This report covers 12 crystals of 5 elements. For each of them I calculated the effective hole mass, mean nearest-neighbour distance, band gap and effective electron mass with r2SCAN in the unnamed plane-wave code, and the table gives the values.

```
crystal          structure  hole mass (mₑ)  mean nearest-neighbour distance (Å)  band gap (eV)  electron mass (mₑ)
ZnAg2SiSe2S2            C2             1.0                                 2.30           1.25               0.183
Mg2ZnHgTeS3             Cm             0.4                                 2.44           1.75               0.196
Lu3ScAl2Ga2O12          R3             2.7                                 1.96           5.25               0.460
Hf4SiGeSn2O16        P-4m2             1.5                                 1.86           3.91               0.507
Ba3Sr2Ta2Nb2O15       P3m1             1.5                                 2.08           3.67               0.845
ScAlCuAgS4             I-4             1.5                                 2.33           1.78               1.622
Y3ScAl4In4N12         P3m1             0.7                                 2.21           1.97               0.540
CdCuAgSiTe4            I-4             0.2                                 2.62           0.62               0.085
Sr2Al3Ge3PbH3           R3             0.6                                 2.11           0.76               0.268
Ag3Te2C3SN3             Cm             0.5                                 1.62           2.27               0.397
Zn2AlAgSe2S2          Fmm2             0.9                                 2.35           1.98               0.183
AlGa2In3As3P3         P31c             0.2                                 2.48           0.63               0.099
```

I find the largest mean nearest-neighbour distance for CdCuAgSiTe4, at 2.62 Å, and the smallest mean nearest-neighbour distance for Ag3Te2C3SN3, at 1.62 Å. I see a general tendency for a larger mean nearest-neighbour distance to go with a smaller band gap. I note an exception in Zn2AlAgSe2S2 compared with Sr2Al3Ge3PbH3: its mean nearest-neighbour distance is larger (2.35 Å versus 2.11 Å), while its band gap is larger (1.98 eV versus 0.76 eV).